Table of density of states near the Fermi level, Fermi velocity, net spin moment per atom and degree of spin polarisation near the Fermi level, crystals of three elements

The table lists 11 crystals of three elements with their density of states near the Fermi level, Fermi velocity, net spin moment per atom and degree of spin polarisation near the Fermi level, calculated with PBE in VASP 6.6.1. Prior to these calculations, all structures had been relaxed with PBEsol.

| crystal | DOS within 0.2 eV of the Fermi level (states/eV per atom) | mean Fermi velocity (×10⁵ m/s) | net moment per atom (μB) | degree of spin polarisation (%) |
|---|---|---|---|---|
| CrNiSb (half-Heusler) | 0.6 | 3.468 | 1.00 | 90.96 |
| CoCuAu2 (C2/m) | 1.0 | 2.733 | 0.43 | 70.92 |
| FeCoNi (Imm2) | 1.1 | 2.477 | 1.58 | 69.31 |
| FeCo2Pd (Pmmm) | 1.0 | 2.937 | 1.58 | 68.07 |
| CoCuPt (P3m1) | 0.9 | 3.681 | 0.63 | 63.16 |
| Fe2RuPb (Heusler) | 1.1 | 2.886 | 1.44 | 49.36 |
| MnCoNi2 (F-43m) | 1.5 | 1.410 | 1.46 | 46.19 |
| TaMnC2 (Amm2) | 0.5 | 3.421 | 0.22 | 36.99 |
| Cu2PtRh (P4/mmm) | 1.3 | 2.681 | 0.29 | 34.36 |
| TiCu2Au (P4/mmm) | 0.8 | 2.647 | 0.13 | 25.35 |
| Co2RhW (P4/mmm) | 0.6 | 3.040 | 0.17 | 12.83 |

Mean net spin moment per atom: 1.53 μB for the 3 crystals that contain iron, 0.54 μB for all others. The net spin moment per atom and the degree of spin polarisation near the Fermi level tend to increase together. Against the tendency, the degree of spin polarisation near the Fermi level of MnCoNi2 is lower than that of CoCuAu2 (46.19 % against 70.92 %), although MnCoNi2 has the larger net spin moment per atom (1.46 μB against 0.43 μB).